The table lists minimum direct gap, ionisation energy and electron affinity for 6 single layers. All values were calculated with PW91 in GPAW. The crystal structures were relaxed beforehand with rev-vdW-DF2, a different method.

\begin{tabular}{lrrr}
\hline
crystal & minimum direct gap (eV) & ionisation energy (eV) & electron affinity (eV) \\
\hline
GeSnBi4Te8 & 1.067 & 4.8 & 4.0 \\
WS2 & 1.886 & 5.8 & 3.9 \\
MoTe2 & 1.092 & 4.9 & 3.8 \\
GeSe & 1.152 & 4.6 & 3.4 \\
WSe2 & 1.637 & 5.0 & 3.4 \\
BN & 4.685 & 5.9 & 1.3 \\
\hline
\end{tabular}

BN has the largest minimum direct gap in the table, 4.685 eV. The smallest minimum direct gap belongs to GeSnBi4Te8, with 1.067 eV. Sorted by minimum direct gap, the crystals show a mostly rising ionisation energy. A crystal with a larger minimum direct gap usually has a higher ionisation energy. GeSe and GeSnBi4Te8 break the trend. The minimum direct gap is larger for GeSe (1.152 eV) than for GeSnBi4Te8 (1.067 eV). The ionisation energy is lower for GeSe (4.6 eV) than for GeSnBi4Te8 (4.8 eV).